# Calculated volumes per atom of crystals that contain cadmium

We calculate the volumes per atom of 17 crystals that contain cadmium. We use revPBE and run the calculations in GPAW 26.7.0. The table below shows the results. We list the mean atomic mass for comparison. It comes from the formula, not from the calculations.

```json
[
  {"crystal": "SrCd", "structure": "CsCl type", "mean atomic mass (u)": 100.02, "volume per atom (Å³)": 35.265},
  {"crystal": "Cd2TeSe", "structure": "P3m1", "mean atomic mass (u)": 107.85, "volume per atom (Å³)": 33.707},
  {"crystal": "Cd2TeSe", "structure": "R3m", "mean atomic mass (u)": 107.85, "volume per atom (Å³)": 33.679},
  {"crystal": "SrCaCd2", "structure": "Heusler", "mean atomic mass (u)": 88.13, "volume per atom (Å³)": 32.473},
  {"crystal": "CdSe", "structure": "zinc blende", "mean atomic mass (u)": 95.69, "volume per atom (Å³)": 30.455},
  {"crystal": "CaCd", "structure": "CsCl type", "mean atomic mass (u)": 76.24, "volume per atom (Å³)": 29.641},
  {"crystal": "Cd4Se3S", "structure": "P-43m", "mean atomic mass (u)": 89.83, "volume per atom (Å³)": 29.458},
  {"crystal": "Cd2SeS", "structure": "P-4m2", "mean atomic mass (u)": 83.96, "volume per atom (Å³)": 28.488},
  {"crystal": "ZnCdSe2", "structure": "P-4m2", "mean atomic mass (u)": 83.93, "volume per atom (Å³)": 27.181},
  {"crystal": "Cd2TeSe", "structure": "R-3m", "mean atomic mass (u)": 107.85, "volume per atom (Å³)": 26.713},
  {"crystal": "CdS", "structure": "zinc blende", "mean atomic mass (u)": 72.23, "volume per atom (Å³)": 26.629},
  {"crystal": "CaCd2As2", "structure": "P-3m1", "mean atomic mass (u)": 82.95, "volume per atom (Å³)": 25.471},
  {"crystal": "ZnCdSeS", "structure": "Pmm2", "mean atomic mass (u)": 72.21, "volume per atom (Å³)": 25.296},
  {"crystal": "CdZnS2", "structure": "P-4m2", "mean atomic mass (u)": 60.48, "volume per atom (Å³)": 23.517},
  {"crystal": "CdO", "structure": "zinc blende", "mean atomic mass (u)": 64.20, "volume per atom (Å³)": 17.290},
  {"crystal": "CdO", "structure": "rock salt", "mean atomic mass (u)": 64.20, "volume per atom (Å³)": 13.828},
  {"crystal": "CdFeCo2", "structure": "Heusler", "mean atomic mass (u)": 71.53, "volume per atom (Å³)": 13.558}
]
```

Crystals with a larger volume per atom mostly have a higher mean atomic mass as well. Cd2TeSe (R-3m) has a volume per atom of 26.713 Å³ and a mean atomic mass of 107.85 u. SrCaCd2 has a larger volume per atom, 32.473 Å³. Its mean atomic mass, 88.13 u, is nonetheless lower. This pair goes against the trend. Another exception comes from CdZnS2 and CdFeCo2. The volume per atom of CdZnS2 is 23.517 Å³, and that of CdFeCo2 is 13.558 Å³. So CdZnS2 has the larger volume per atom. Still, its mean atomic mass of 60.48 u is lower than the 71.53 u of CdFeCo2. Cd2TeSe (R-3m) and CdS have nearly the same volume per atom, 26.713 Å³ and 26.629 Å³. Their mean atomic mass differs clearly: 107.85 u against 72.23 u.